SIESTA calculations with PBE+D3 provided the minimum direct gap and effective hole mass of the 10 crystals of space group P3m1 in the table.

| crystal | minimum direct gap (eV) | hole mass (mₑ) |
|---|---|---|
| LiAuIBr | 0.9 | 0.797 |
| Cd2PbTe3 | 1.3 | 0.566 |
| HgPbSe2 | 1.0 | 0.536 |
| ZnPbTe2 | 1.0 | 0.458 |
| MgCd5Se4S2 | 1.0 | 0.348 |
| ZnCd5Se4S2 | 0.8 | 0.312 |
| Ga4TeSeS2 | 0.4 | 0.261 |
| Al2SbAs | 0.6 | 0.235 |
| Zn2TeSe | 0.6 | 0.218 |
| Cd5HgSe4S2 | 0.4 | 0.191 |

The table shows a tendency for the minimum direct gap to rise with the effective hole mass. Contrary to this tendency, the minimum direct gap of LiAuIBr (0.9 eV) is smaller than that of HgPbSe2 (1.0 eV), even though the effective hole mass of LiAuIBr (0.797 mₑ) is larger than that of HgPbSe2 (0.536 mₑ).

In addition, Ga4TeSeS2 has a larger effective hole mass than Zn2TeSe (0.261 mₑ and 0.218 mₑ, respectively) but a smaller minimum direct gap (0.4 eV and 0.6 eV, respectively), which constitutes a further exception. Of the crystals listed, LiAuIBr has the largest effective hole mass (0.797 mₑ) and Cd5HgSe4S2 the smallest (0.191 mₑ).